The table lists the ionisation energy, band gap and electron affinity of 8 sheets that contain lead, calculated with r2SCAN in VASP 6.6.1. Geometries come from a prior relaxation with rev-vdW-DF2.

```
crystal,form,ionisation energy (eV),band gap (eV),electron affinity (eV)
PbSb2Te4,single layer,5.24,1.026,4.21
SnPbO2,single layer,4.86,2.966,1.94
PbCl2,"parallel, Cl over a deeper Cl",7.56,3.342,4.22
PbO,3 layers,4.36,2.036,2.32
PbSeO3,single layer,6.22,4.182,2.03
PbSe,3 layers,4.59,1.330,3.26
PbBr2,"parallel, Br over Pb",7.24,3.126,4.12
Pb3SO6,2 layers,6.74,3.217,3.52
```

The ionisation energy ranges from 4.36 eV for PbO to 7.56 eV for PbCl2. There is a positive tendency: where the ionisation energy is higher, the band gap is usually larger. PbSb2Te4 is an exception to this: its ionisation energy is higher than that of PbO (5.24 eV against 4.36 eV), yet its band gap is smaller (1.026 eV against 2.036 eV).